Calculated density of states near the Fermi level and formation energy (method PBEsol, code Quantum ESPRESSO) are tabulated for 9 crystals that contain ruthenium.

| crystal | structure | DOS within 0.2 eV of the Fermi level (states/eV per atom) | formation energy (eV/atom) |
|---|---|---|---|
| Sr2RuO4 | I4/mmm | 0.478 | -2.200 |
| NiPtRuSi6 | Imm2 | 0.245 | -0.469 |
| RuGe | NiAs type | 0.584 | -0.135 |
| RuMoN2 | P6_3/mmc | 0.703 | -0.117 |
| AuRuGe2 | Pmn2_1 | 0.330 | -0.115 |
| Ru3Sb4 | C2/m | 0.576 | -0.097 |
| IrRu3 | Imm2 | 0.784 | -0.042 |
| Rh5Ru | C2/m | 1.117 | 0.005 |
| YRu3Pb2 | P6/mmm | 1.074 | 0.304 |

Rh5Ru marks the upper end of the density of states near the Fermi level range with 1.117 states/eV per atom, and NiPtRuSi6 the lower end with 0.245 states/eV per atom. Across the table, density of states near the Fermi level and formation energy largely rise together. RuGe has a higher density of states near the Fermi level than AuRuGe2, 0.584 states/eV per atom against 0.330 states/eV per atom, but a lower formation energy, -0.135 eV/atom against -0.115 eV/atom. This runs against the trend.